Listed here are 7 crystals of space group R3m that contain sulfur together with their minimum direct gaps, as calculated in GPAW at the PBE0@PBE level. The crystal structures were relaxed beforehand with LDA. Unlike the other columns, the mean atomic mass is fixed by the formula and was not calculated.

| crystal | minimum direct gap (eV) | mean atomic mass (u) |
|---|---|---|
| NaAlSeS | 4.2 | 40.25 |
| Be3CdSe3S | 4.1 | 51.05 |
| Zn2SeS | 3.5 | 60.45 |
| MgPbS2 | 3.0 | 73.91 |
| Zn3CdSe3S | 3.0 | 72.19 |
| HgPbS2 | 2.4 | 117.98 |
| Cd2SeS | 2.3 | 83.96 |

On the whole, the mean atomic mass tends to be lower where the minimum direct gap is larger. HgPbS2 and Cd2SeS run against this trend. The minimum direct gap of HgPbS2 is larger (2.4 eV versus 2.3 eV), while its mean atomic mass is higher (117.98 u versus 83.96 u).